### Change in volume per atom and distance to the site's neighbours in a set of point defects in crystals that contain gallium

This table gathers calculated change in volume per atom and distance to the site's neighbours for 9 point defects in crystals that contain gallium. The calculations were done in the unnamed code with PBEsol.

| crystal | crystal structure | defect | change in volume (%) | mean distance to neighbours (Å) |
|---|---|---|---|---|
| AlGa2SbP2 | Imm2 | Fe-doped, −2.25% biaxial strain in the (001) plane, cell of 30 atoms | 0.2 | 2.3369 |
| GaCuTe2 | R3m | Pb-doped, cell of 28 atoms | 5.6 | 3.0407 |
| VGaC2 | Cm | Hg-doped, cell of 40 atoms | 1.5 | 2.2491 |
| Ga3InCu4O8 | P2/m | Zn-doped, cell of 32 atoms | 1.4 | 1.9010 |
| Mg2GaCuSe4 | I-42m | S-doped, cell of 40 atoms | -0.8 | 2.3765 |
| Al2GaAs2P | Cm | Se-doped, cell of 36 atoms | 0.6 | 2.5318 |
| GaAs | Pa-3 | In-doped, cell of 32 atoms | 1.4 | 2.6301 |
| Al4Ga4As5P3 | Pm | Ge-doped, cell of 32 atoms | 0.9 | 2.4425 |
| GaCu6Sn | P-6m2 | Hg-doped, cell of 48 atoms | 0.9 | 2.7214 |

For these crystals, the change in volume per atom and the distance to the site's neighbours seem to vary independently of each other. The distance to the site's neighbours spans from 1.9010 Å for Zn-doped Ga3InCu4O8 to 3.0407 Å for Pb-doped GaCuTe2.